Here are 8 crystals of space group P-3m1 that contain fluorine. We calculated their formation energy and band gap with PW91, using SIESTA. Don't count the mean atomic mass as a result. It comes from the formula alone.

| crystal | mean atomic mass (u) | formation energy (eV/atom) | band gap (eV) |
|---|---|---|---|
| Rb2SnF6 | 44.85 | −2.8430 | 4.8 |
| Cs3CdPb2F9 | 73.10 | −2.6733 | 3.8 |
| K5LiF6 | 26.37 | −2.8785 | 6.0 |
| Cs3Cd2PbF9 | 66.78 | −2.6585 | 3.3 |
| LiAg5F6 | 55.02 | −1.3975 | 0.0 |
| Na5LiF6 | 19.66 | −2.8915 | 6.2 |
| Rb2ZrF6 | 41.79 | −3.7069 | 6.8 |
| Cs2ZrF6 | 52.34 | −3.7348 | 6.8 |

Put the band gap next to the formation energy. Mostly, when one goes up, the other goes down. For the formation energy, the two ends are LiAg5F6 at −1.3975 eV/atom and Cs2ZrF6 at −3.7348 eV/atom.